## Comparing density, mean nearest-neighbour distance and band gap across crystals that contain tin

The table lists 6 crystals that contain tin together with their density, mean nearest-neighbour distance and band gap. All values were calculated with r2SCAN+D3(BJ) in the unnamed plane-wave code.

| crystal | density (g/cm³) | mean nearest-neighbour distance (Å) | band gap (eV) |
|---|---|---|---|
| Cd3Sn5O8 (P4mm) | 6.33 | 2.21 | 0.00 |
| SnS2 (Fd-3m) | 4.37 | 2.57 | 1.49 |
| Cu3Sn (Fm-3m) | 9.35 | 2.61 | 0.00 |
| In2AuSn2 (C222) | 8.99 | 2.85 | 0.00 |
| MoSnO5 (Amm2) | 5.06 | 1.88 | 0.00 |
| SnO2 (P6_222) | 3.70 | 1.92 | 2.65 |

For most crystals here, the density and the mean nearest-neighbour distance change in the same direction. A higher density usually comes with a larger mean nearest-neighbour distance. The tendency does not hold everywhere. Take Cd3Sn5O8 and SnS2. The density of Cd3Sn5O8 is 6.33 g/cm³ and that of SnS2 is 4.37 g/cm³, so Cd3Sn5O8 has the higher density. Even so, the mean nearest-neighbour distance of Cd3Sn5O8 is smaller than that of SnS2, 2.21 Å compared with 2.57 Å. The largest mean nearest-neighbour distance in this set belongs to In2AuSn2, and the smallest mean nearest-neighbour distance belongs to MoSnO5. Their values are 2.85 Å and 1.88 Å.